# Exercise: volume per atom, density and maximum zone-centre phonon frequency without LO shift for a set of crystals of three elements

Consider the following 18 crystals of three elements. Their volume per atom, density and maximum zone-centre phonon frequency without LO shift were calculated using MACE 0.3.16 at the MACE-MPA-0 level, and the results are given in the table. Unlike the other columns, the mean atomic mass needs no calculation beyond the formula itself.

```
crystal,structure,volume per atom (Å³),density (g/cm³),mean atomic mass (u),"max. phonon at Γ, no LO shift (cm⁻¹)"
Au2PtIr,P-6m2,16.41,19.77,195.31,131.2
NiCuPt,half-Heusler,14.96,11.74,105.77,233.9
ZrTaSi,Ima2,17.74,9.37,100.09,290.0
TaW2N3,P-62c,10.15,16.11,98.44,521.5
AlCu5Au2,I4/mmm,13.82,11.09,92.33,276.4
GeTeSe4,Cmmm,27.91,5.12,86.02,164.3
Ga2Ni3Sn2,Cm,16.47,7.96,78.99,236.2
SiSnSe4,Fmm2,33.87,3.78,77.11,382.4
RuAsP,Pmn2_1,15.81,7.25,68.99,363.5
ZnSn3S4,P3m1,31.86,3.58,68.72,297.9
Al3In3Ni4,P2/m,16.00,6.85,66.02,338.3
Zr3HfN4,I4/mmm,12.09,8.72,63.52,489.9
PtRuO4,Cmmm,11.14,8.95,60.02,581.4
TiAl2Mo,Pmmm,15.50,5.30,49.45,344.3
Ni3RuSi4,Pm,12.62,6.40,48.69,383.8
GdSc3O6,Cm,14.33,4.50,38.81,631.5
NbAsO4,P-4m2,11.49,5.58,38.64,509.7
MoSiN2,R-3m,9.30,6.79,38.01,647.9
```

The maximum zone-centre phonon frequency without LO shift and the mean atomic mass broadly move in opposite directions: the crystals with a higher maximum zone-centre phonon frequency without LO shift are, for the most part, those with a lower mean atomic mass. Compare TaW2N3 with Al3In3Ni4: TaW2N3 has the higher maximum zone-centre phonon frequency without LO shift, 521.5 cm⁻¹ as against 338.3 cm⁻¹, and yet its mean atomic mass (98.44 u) is higher than that of Al3In3Ni4 (66.02 u). Taking the 3 crystals that contain oxygen on their own, we find a mean maximum zone-centre phonon frequency without LO shift of 574.2 cm⁻¹. For the remainder the mean is 340.1 cm⁻¹. Looking down the maximum zone-centre phonon frequency without LO shift column, the values run from 131.2 cm⁻¹ for Au2PtIr up to 647.9 cm⁻¹ for MoSiN2.